## Mean nearest-neighbour distance, minimum optical phonon frequency and maximum zone-centre phonon frequency without LO shift of crystals of space group P3m1

The table lists the mean nearest-neighbour distance, minimum optical phonon frequency and maximum zone-centre phonon frequency without LO shift of 17 crystals of space group P3m1, calculated with PET-MAD-S 1.6 in UPET 0.3.1.

| crystal | mean nearest-neighbour distance (Å) | min. optical phonon at Γ (cm⁻¹) | max. phonon at Γ, no LO shift (cm⁻¹) |
|---|---|---|---|
| MgZrN2 | 2.080 | 153.20 | 661.1 |
| AlGaAsN | 2.057 | 128.36 | 551.0 |
| TiMo3CN3 | 2.155 | 113.41 | 611.1 |
| NbVN2 | 1.915 | 112.02 | 625.4 |
| RuWC2 | 1.986 | 73.31 | 693.1 |
| ZrSi4C5 | 1.916 | 58.04 | 894.8 |
| Al2SbAsP2 | 2.438 | 51.35 | 453.7 |
| Zn3CdS4 | 2.355 | 38.50 | 339.8 |
| In3SbAs2 | 2.667 | 37.05 | 210.9 |
| Al3Cu4Ag3 | 2.627 | 33.73 | 316.7 |
| Zn2HgTe2Se | 2.620 | 26.76 | 191.9 |
| GeSn2Pb | 2.739 | 21.96 | 243.4 |
| Hg4Se3S | 2.641 | 21.57 | 239.1 |
| Cd4TeSeS2 | 2.597 | 17.69 | 290.5 |
| Sc2GaB3Sb6 | 2.428 | -28.21 | 566.2 |
| AlIn4SbN6 | 2.097 | -38.57 | 747.8 |
| ZnAg2SnH8 | 1.699 | -1017.53 | 1912.0 |

A larger mean nearest-neighbour distance usually goes together with a lower maximum zone-centre phonon frequency without LO shift in this table. GeSn2Pb has a larger mean nearest-neighbour distance than Zn2HgTe2Se (2.739 Å against 2.620 Å), but its maximum zone-centre phonon frequency without LO shift is higher (243.4 cm⁻¹ against 191.9 cm⁻¹). The same kind of exception occurs for AlIn4SbN6 and NbVN2. Although AlIn4SbN6 has the larger mean nearest-neighbour distance of the two (2.097 Å against 1.915 Å), its maximum zone-centre phonon frequency without LO shift is higher: 747.8 cm⁻¹ against 625.4 cm⁻¹. The mean nearest-neighbour distance ranges from 1.699 Å for ZnAg2SnH8 to 2.739 Å for GeSn2Pb. Imaginary phonon frequencies appear in the table with a negative sign. Their presence shows that the structure cannot remain stable in this form.